Crystals of three elements: volume per atom and density

Here we collect the volume per atom and density of 19 crystals of three elements. The values come from calculations with PBEsol, run in VASP. The mean atomic mass is set by the formula of each crystal. The calculations do not affect it.

```
crystal,structure,mean atomic mass (u),volume per atom (Å³),density (g/cm³)
ScAlH6,P1,9.7,7.1,2.29
LaB2N3,P-3m1,33.8,8.6,6.49
ScAlH6,Fm-3m,9.7,12.0,1.35
Zn2CdN2,P-3m1,54.2,12.1,7.45
Ga3InN4,Pm,47.5,12.3,6.40
LaRh3C,Pm-3m,91.9,14.8,10.34
Tl2BiN3,Cmmm,110.0,16.6,10.97
Au3Rh3Sb2,R-3m,142.9,18.2,13.05
Be2Sb3P,P-3m1,69.0,19.2,5.97
Na3TeH,Pm-3m,39.5,20.9,3.15
Ga3InP4,Cm,56.0,21.4,4.35
In3HSe,Pm-3m,84.9,21.7,6.49
Mg3SnSe4,Pm,63.4,22.0,4.78
Ga15InAs16,I-43m,73.7,23.0,5.33
ZrSeS,P3m1,67.4,23.6,4.74
ScAgTe2,R-3m,102.0,25.6,6.62
K3NaS2,P-6m2,34.1,26.0,2.17
LaTlSe2,P4/nmm,125.3,29.7,7.01
MgSiSb2,I-42d,74.0,30.0,4.09
```

The lowest density belongs to ScAlH6 (Fm-3m) (1.35 g/cm³). The highest belongs to Au3Rh3Sb2 (13.05 g/cm³). In most cases, a higher density comes with a higher mean atomic mass. LaB2N3 and MgSiSb2 go against this trend. LaB2N3 has the higher density of the two, 6.49 g/cm³ against 4.09 g/cm³. Yet its mean atomic mass is lower: 33.8 u against 74.0 u. The atoms of MgSiSb2 are heavier than those of LaB2N3. They also take up more room, 30.0 Å³ per atom against 8.6 Å³. This is why MgSiSb2 is still the less dense crystal. A mean density of 3.32 g/cm³ holds for the 4 crystals that contain hydrogen. The other crystals have a mean density of 6.65 g/cm³.